Values of maximum shift of a host atom, outward shift of the neighbours and defect formation energy are given for 10 point defects in crystals that contain germanium. All were calculated with PET-OMat-S in UPET.

| crystal | crystal structure | defect | max. shift of a host atom (Å) | mean outward shift of neighbours (Å) | defect formation energy (eV) |
|---|---|---|---|---|---|
| Si2GeSn | P3m1 | Ge-on-Si antisite (next to 1 Ge and 3 Si), cell of 36 atoms | 0.05 | 0.05 | -0.1 |
| Si5GeN8 | I-4 | Ge-on-Si antisite (site 2 of 2), cell of 28 atoms | 0.09 | 0.09 | 2.3 |
| Ni2Pt2Si3Ge | Pm | Si vacancy (next to 4 Ni, 2 Pt and 2 Si), cell of 31 atoms | 0.15 | 0.05 | 1.4 |
| ScAuGe | P6_3mc | Sc-on-Ge antisite, cell of 36 atoms | 0.20 | 0.04 | 1.7 |
| GeC7 | P-43m | Ge-on-C antisite (next to 3 C and 1 Ge), cell of 64 atoms | 0.28 | 0.25 | 4.5 |
| Si7Ge5 | Cm | Si vacancy (site 4 of 7), cell of 23 atoms | 0.37 | -0.15 | 2.9 |
| SiGe7 | P3m1 | Si vacancy, cell of 31 atoms | 0.51 | -0.14 | 2.4 |
| Ge3Sn3N8 | R3 | Ge vacancy, cell of 27 atoms | 0.68 | 0.28 | 6.8 |
| Si3Ge | Cm | Ge vacancy (site 2 of 2), cell of 31 atoms | 0.85 | 0.17 | 2.9 |
| Si2Ge3Sn | P3m1 | Si vacancy (site 2 of 4), cell of 47 atoms | 2.09 | -0.57 | 2.6 |

The Ge-on-Si antisite in Si2GeSn has the smallest maximum shift of a host atom in the table, at 0.05 Å. The largest maximum shift of a host atom, 2.09 Å, is found for the Si vacancy in Si2Ge3Sn. Crystals with a higher defect formation energy tend to have a larger maximum shift of a host atom. Against the trend, the Ge-on-C antisite in GeC7, although its defect formation energy (4.5 eV) is higher than that of the Si vacancy in Si2Ge3Sn (2.6 eV), has a maximum shift of a host atom of 0.28 Å, which is smaller than the 2.09 Å of the Si vacancy in Si2Ge3Sn. For the 3 entries that contain tin, the mean maximum shift of a host atom is 0.94 Å, compared with 0.35 Å for all other entries.

All defects are in the neutral charge state, and their energies are given for exchange of atoms with the pure elements.